Below are 7 tellurium-doped crystals that contain selenium with their density of states near the Fermi level, distance to the site's neighbours, change in volume per atom and substitution energy. All values are calculated, with rVV10 in the unnamed code.

```
crystal,crystal structure,defect,DOS within 0.4 eV of the Fermi level (states/eV per atom),mean distance to neighbours (Å),change in volume (%),substitution energy (eV)
TaSe2,P6_3/mmc,"Te-doped, cell of 36 atoms",0.6,2.822,0.959,0.783
Sb8Se3,R-3m,"Te-doped, cell of 33 atoms",0.2,3.059,1.076,0.241
Hf2TiTaSe8,C2/m,"Te-doped, cell of 36 atoms",0.4,2.863,1.152,0.765
TaPt3Se4S4,P3m1,"Te-doped, cell of 36 atoms",0.3,2.903,1.452,1.150
NbWSeS3,Cm,"Te-doped, cell of 24 atoms",0.5,2.794,1.520,0.853
ReW3SeS7,P3m1,"Te-doped, cell of 36 atoms",0.2,2.756,2.040,1.606
TiSe2,CdI2 type,"Te-doped, cell of 27 atoms",0.4,2.766,3.574,3.846
```

In most pairs of crystals, the one with the larger distance to the site's neighbours has the lower substitution energy. The tendency does not hold for Te-doped TaPt3Se4S4 and Te-doped TaSe2. The distance to the site's neighbours of Te-doped TaPt3Se4S4 is larger (2.903 Å against 2.822 Å), but its substitution energy (1.150 eV) is higher than that of Te-doped TaSe2 (0.783 eV). No crystal here has a distance to the site's neighbours above that of Te-doped Sb8Se3 (3.059 Å) or below that of Te-doped ReW3SeS7 (2.756 Å). The crystals Te-doped ReW3SeS7 and Te-doped TiSe2 have nearly the same distance to the site's neighbours (2.756 Å and 2.766 Å), but their substitution energy differs clearly: 1.606 eV against 3.846 eV.

I consider only neutral defects, with energies given for atoms exchanged with the pure elements.